**The lattice parameter b and lattice parameter a of crystals of space group P2/m that contain palladium**

The table below lists the lattice parameter b and lattice parameter a of 13 crystals of space group P2/m that contain palladium, which I calculated with EAM in LAMMPS 22 Jul 2025.

```
crystal        b (Å)   a (Å)
CoNiPd2       2.6669  4.5548
Fe3Ag4Pd3Pt2  3.8470  5.5125
CoPd2Pt       2.7008  4.6410
Fe3CoPd8      3.8108  5.3796
Fe2Ni8PdPt    3.5834  5.0619
Co2AgPd       2.6927  4.6261
Co4Ni8PdPt    2.5471  4.4261
Co3Ni4Pd      3.5749  5.0925
Fe2Ni2PdPt    2.5917  4.5583
FeNiPd2       2.6662  4.5643
Fe2Co2NiPd3   2.6483  4.5146
CoNiPdPt      2.6436  4.5088
Fe3Co8Pd      3.5735  5.1069
```

The lattice parameter a ranges from 4.4261 Å for Co4Ni8PdPt up to 5.5125 Å for Fe3Ag4Pd3Pt2. If I compare two crystals from the table, the one with the larger lattice parameter a more often than not has the larger lattice parameter b. I would point to Fe2Ni2PdPt and Fe2Co2NiPd3 as a case that goes against this. Although Fe2Ni2PdPt has the larger lattice parameter a (4.5583 Å, compared with 4.5146 Å), its lattice parameter b (2.5917 Å) is smaller than that of Fe2Co2NiPd3 (2.6483 Å). Splitting the table into the 8 crystals that contain nickel and the rest, I find mean values of lattice parameter a of 4.6602 Å and 5.0532 Å.